We report here the elastic constant C12, band gap, Young's modulus and minimum optical phonon frequency of 20 crystals that contain strontium. Each value comes from a PBEsol calculation run in GPAW.

```
crystal            structure  C12 (GPa)  band gap (eV)  Young's modulus (GPa)  min. optical phonon at Γ (cm⁻¹)
SrLi2Ga2              I4/mmm       -6.0           0.00                     46                               72
Cs5Sr2Sb3             I4/mmm       10.6           0.38                     22                               24
SrI2                fluorite       10.8           2.97                     22                               83
SrMgGe          half-Heusler       14.9           0.81                     51                              170
SrBr2               fluorite       16.0           4.12                     30                              108
Sr2AsBr                 R-3m       18.9           1.30                     46                               66
SrLi4Se2I2            P4/mmm       20.0           2.05                     28                               23
SrAlGaSe4             P4/nbm       20.5           1.65                     51                               48
SrCl2               fluorite       21.4           5.27                     40                              143
SrCdSbF               P4/nmm       21.9           0.73                     57                               56
CsSr2AsCl2             P-6m2       22.0           0.47                     34                               35
SrAl2            cubic Laves       26.8           0.00                     95                              133
BaSrZnAs2               P3m1       34.6           0.00                     56                               59
Ba2SrSi6               P-3m1       45.6           0.00                     94                               65
SrSiAs2                I-42d       48.2           0.62                     53                               68
SrSi2              CdI2 type       50.1           0.00                     88                              156
Sr2SnPbO6              Fm-3m       69.8           0.00                    181                             -205
SrZrO3      cubic perovskite       75.4           3.30                    241                              -78
SrNi2O6                P-31m      102.3           0.00                    105                               94
Sr2InPO6               Fm-3m      109.8           1.44                    247                             -104
```

Of all entries, SrLi2Ga2 shows the lowest elastic constant C12, -6.0 GPa, and Sr2InPO6 the highest, 109.8 GPa. There is a general tendency for the Young's modulus to be higher in crystals whose elastic constant C12 is higher. Against this trend, SrLi4Se2I2 has a higher elastic constant C12 than SrLi2Ga2 (20.0 GPa versus -6.0 GPa), and still the Young's modulus of SrLi4Se2I2 is lower: 28 GPa against 46 GPa. The same kind of deviation is seen between CsSr2AsCl2 and SrMgGe. The elastic constant C12 of CsSr2AsCl2 is higher than that of SrMgGe (22.0 GPa and 14.9 GPa), and yet the Young's modulus of CsSr2AsCl2 is lower, at 34 GPa against 51 GPa. For SrCl2 21.4 GPa, SrBr2 16.0 GPa, SrI2 10.8 GPa, where a single element is exchanged for heavier members of its group, each step lowers the elastic constant C12. The 4 crystals that contain oxygen have a mean elastic constant C12 of 89.3 GPa, the others one of 23.5 GPa. Measured band gaps are usually larger than those calculated with PBEsol. The phonon frequencies below include a sign convention that is worth keeping in mind. An imaginary frequency is written as a negative number, and it shows that the structure is not stable in this form.